In this table, 8 selenium vacancies in crystals that contain sulfur appear with their outward shift of the neighbours, defect formation energy and maximum shift of a host atom. None of the numbers were measured. All were calculated with r2SCAN+rVV10 in VASP 6.6.1.

| crystal | crystal structure | defect | mean outward shift of neighbours (Å) | defect formation energy (eV) | max. shift of a host atom (Å) |
|---|---|---|---|---|---|
| Mo4Te4Se3S | Pm | Se vacancy (site 3 of 3), cell of 23 atoms | -0.029 | 3.42 | 0.073 |
| ZrTiSe2S2 | P-3m1 | Se vacancy, cell of 23 atoms | 0.013 | 3.41 | 0.021 |
| Mo2TeSeS2 | P3m1 | Se vacancy (site 2 of 2), cell of 35 atoms | -0.024 | 3.10 | 0.059 |
| WSeS | P6_3mc | Se vacancy, cell of 23 atoms | -0.064 | 3.03 | 0.077 |
| MoSeS | P-6m2 | Se vacancy, cell of 23 atoms | -0.050 | 2.89 | 0.061 |
| Pt3Te2Se2S2 | P3m1 | Se vacancy (site 2 of 2), cell of 35 atoms | -0.024 | 2.07 | 0.146 |
| TiMo3Se4S4 | Pmm2 | Se vacancy (next to 1 Mo and 2 Ti), cell of 23 atoms | 0.197 | 1.79 | 0.380 |
| Ge7SnSe7S | Pm | Se vacancy (site 4 of 7), cell of 31 atoms | 0.131 | 1.64 | 0.934 |

- On the whole, maximum shift of a host atom and defect formation energy move in opposite directions: where the maximum shift of a host atom is larger, the defect formation energy tends to be lower.
- Against this tendency, the Se vacancy in Mo4Te4Se3S has a larger maximum shift of a host atom than the Se vacancy in Mo2TeSeS2 (0.073 Å against 0.059 Å) but a higher defect formation energy (3.42 eV against 3.10 eV).
- At the top end of the maximum shift of a host atom range stands the Se vacancy in Ge7SnSe7S with 0.934 Å. The bottom end is the Se vacancy in ZrTiSe2S2 with 0.021 Å.

The defects are neutral, and their energies are for atoms exchanged with the pure elements.